We calculate the density of states near the Fermi level, mean nearest-neighbour distance and surface energy of 6 films that contain silicon with r2SCAN+D3(BJ)-ATM, using the unnamed code, and collect the results in the table below.

```
crystal          crystal structure   film  DOS within 0.2 eV of the Fermi level (states/eV per atom)  mean nearest-neighbour distance (Å)  surface energy (J/m²)
ThGaSi(100)                  I-4m2  8.3 Å                                                      0.569                               2.6372                    1.4
Ti3MoSi2C6(100)                 C2  9.7 Å                                                      0.226                               1.8970                    1.7
ThCu2Si2(100)               I4/mmm  8.2 Å                                                      0.434                               2.4872                    1.9
HfTiSi3Ge(100)                  C2  6.5 Å                                                      0.495                               2.5358                    2.0
TiWSi2Ge2(110)                F222  4.1 Å                                                      0.461                               2.4631                    2.0
NbSiAs(100)                 P4/nmm  5.2 Å                                                      0.682                               2.5725                    2.3
```

NbSiAs(100) has the highest density of states near the Fermi level in the table (0.682 states/eV per atom), and Ti3MoSi2C6(100) has the lowest density of states near the Fermi level (0.226 states/eV per atom). The mean nearest-neighbour distance mostly increases along with the density of states near the Fermi level: a higher density of states near the Fermi level usually comes with a larger mean nearest-neighbour distance. Compared with ThCu2Si2(100), TiWSi2Ge2(110) has a higher density of states near the Fermi level (0.461 states/eV per atom against 0.434 states/eV per atom) but a smaller mean nearest-neighbour distance (2.4631 Å against 2.4872 Å), contrary to the trend.